Calculated minimum direct gap, volume per atom and density for crystals of two elements

Calculated values of minimum direct gap, volume per atom and density follow for 10 crystals of two elements. Method: r2SCAN+D3(BJ)-ATM. Program: unnamed code.

| crystal | structure | minimum direct gap (eV) | volume per atom (Å³) | density (g/cm³) |
|---|---|---|---|---|
| Ag2S3 | Fdd2 | 1.10 | 22.6 | 4.574 |
| Cu2S | P4_32_12 | 1.17 | 14.4 | 6.138 |
| Hf3N4 | I-43d | 2.32 | 15.3 | 9.184 |
| MgH2 | rutile | 5.30 | 9.9 | 1.472 |
| HC2 | P2_1/c | 2.69 | 9.6 | 1.446 |
| ThO2 | fluorite | 5.00 | 14.6 | 10.026 |
| H4C5 | P2_1/c | 3.36 | 9.3 | 1.271 |
| ZnS | wurtzite | 2.83 | 19.4 | 4.177 |
| TiO2 | I4_1/amd | 2.87 | 11.3 | 3.901 |
| PtS2 | CdI2 type | 1.13 | 19.0 | 7.565 |

The volume per atom of Ag2S3 is the largest in the set (22.6 Å³). The volume per atom of H4C5 is the smallest (9.3 Å³). Crystals with a higher density mostly have a larger volume per atom as well.

ThO2 and Ag2S3 do not fit. With 10.026 g/cm³ against 4.574 g/cm³, ThO2 has the higher density. Its volume per atom, 14.6 Å³, is nonetheless smaller than that of Ag2S3, 22.6 Å³. The density of a crystal equals its mean atomic mass over its volume per atom. In units of u and Å³, this ratio times 1.6605 is the density in g/cm³. Mean volume per atom: 18.9 Å³ for the 4 crystals that contain sulfur, 11.7 Å³ for the rest.